The following table holds calculated values of the density and mean nearest-neighbour distance for 12 crystals of two elements. The calculations were done with vdW-DF-cx in SIESTA. The column with the mean atomic mass is given by the formula alone and is not a calculated result.

```
crystal	structure	density (g/cm³)	mean atomic mass (u)	mean nearest-neighbour distance (Å)
TiTa6	R-3	15.29	162	2.827
AgW	CsCl type	14.91	146	2.763
PtSe2	P6_3/mmc	9.36	118	2.590
PbF2	Pnma	8.49	82	2.492
CdSb	Pbca	6.67	117	2.818
SnTe2	R-3m	6.53	125	3.029
MgIn3	Cu3Au type	6.23	92	3.264
Ge3Sn	P3m1	5.23	84	2.547
SiO2	I4_1/amd	3.79	20	1.772
TiAl3	I4/mmm	3.38	32	2.717
YCl3	C2/m	2.69	49	2.636
K2S	antifluorite	1.81	37	3.204
```

The density ranges from 1.81 g/cm³ for K2S to 15.29 g/cm³ for TiTa6. Where the mean atomic mass is higher, the density is mostly higher too. Against this tendency, SnTe2 has a higher mean atomic mass than PbF2 (125 u against 82 u) and still a lower density (6.53 g/cm³ against 8.49 g/cm³). That SnTe2 is less dense than PbF2, despite its heavier atoms, follows from the room they take up: 31.685 Å³ per atom, compared with 15.995 Å³. Density equals mean atomic mass divided by volume per atom, and the difference in volume is the larger effect here.